Calculated volume per atom, maximum atomic spin moment, band gap on the k-point mesh and formation energy for crystals of four elements

For 10 crystals of four elements, volume per atom, maximum atomic spin moment, band gap on the k-point mesh and formation energy were calculated with PBE+U using VASP and are tabulated below. Zero stands for any gap under 0.1 eV.

```
crystal,structure,volume per atom (Å³),max. spin moment of an atom (μB),gap on the k-point mesh (eV),formation energy (eV/atom)
Li2VSiO5,P4/nmm,10.36,1.0,2.41,-2.77
Li2FeSiO4,Pmn2_1,10.67,3.7,3.21,-2.58
Ca2NbFeO6,P2_1/m,12.11,4.3,2.09,-2.94
KV2InF10,Pmma,13.87,1.9,2.68,-3.08
KMnBe3F9,P-6c2,14.05,4.7,4.98,-3.41
Eu2AlFeF9,P2_1,14.20,6.7,2.37,-3.69
Ba3CrRuO7,I4mm,14.54,2.8,0.00,-2.54
BaLaCoO4,Aea2,14.74,2.9,1.25,-2.73
K3NaCr2F12,P-4m2,15.76,2.0,1.87,-2.93
CsGdCdTe3,Cmcm,39.73,6.9,1.58,-1.30
```

The largest band gap on the k-point mesh belongs to KMnBe3F9, at 4.98 eV. The smallest band gap on the k-point mesh belongs to Ba3CrRuO7, at 0.00 eV. On the whole, the volume per atom is smaller where the band gap on the k-point mesh is larger. The trend does not hold for KMnBe3F9 and Li2VSiO5. KMnBe3F9 has the larger band gap on the k-point mesh, 4.98 eV against 2.41 eV, but its volume per atom is larger, 14.05 Å³ against 10.36 Å³. Averaged over the 3 crystals that contain potassium, the band gap on the k-point mesh is 3.18 eV. Over the others it is 1.84 eV.